Results for films with (100) faces: work function and density of states near the Fermi level

This table summarises the work function and density of states near the Fermi level of 15 films with (100) faces. Each value comes from an HSE06 calculation run in the unnamed code. Structural relaxation was carried out separately, using r2SCAN, before the properties were calculated.

```
crystal        crystal structure    film  work function (eV)  DOS within 0.2 eV of the Fermi level (states/eV per atom)
Hf2Si(100)                I4/mcm   6.5 Å               2.763                                                      0.474
LaTiO3(100)                 Pnma  11.2 Å               2.866                                                      0.283
Sc5GeTe4(100)               I4/m  18.2 Å               3.085                                                      0.375
CaNiGe(100)               P4/nmm   6.2 Å               3.151                                                      0.377
LaMg2Zn2(100)             I4/mmm   4.3 Å               3.345                                                      0.824
Zr2Sb(100)                I4/mmm   6.1 Å               3.490                                                      1.028
YScSb(100)                P4/nmm  10.7 Å               3.559                                                      0.771
Ta8W(100)                 I4/mmm  19.6 Å               3.765                                                      0.736
Ta8Pt(100)                I4/mmm  14.4 Å               3.905                                                      0.676
TaMoO4(100)                 Cmmm  13.9 Å               4.146                                                      0.343
CrAl(100)                 P4/nmm  11.9 Å               4.208                                                      0.411
Zn3Ru(100)                I4/mmm   9.3 Å               4.351                                                      0.471
ZrNi2Si2(100)             I4/mmm   7.5 Å               4.550                                                      0.538
Al3Ru4Mo(100)             I4/mmm   4.2 Å               4.687                                                      0.530
WP2(100)                    C2/m  11.1 Å               4.804                                                      0.317
```

At 4.804 eV, the work function of WP2(100) is the largest in the set. At the other end, Hf2Si(100) has a work function of 2.763 eV. There is no obvious connection between the work function and the density of states near the Fermi level of these crystals.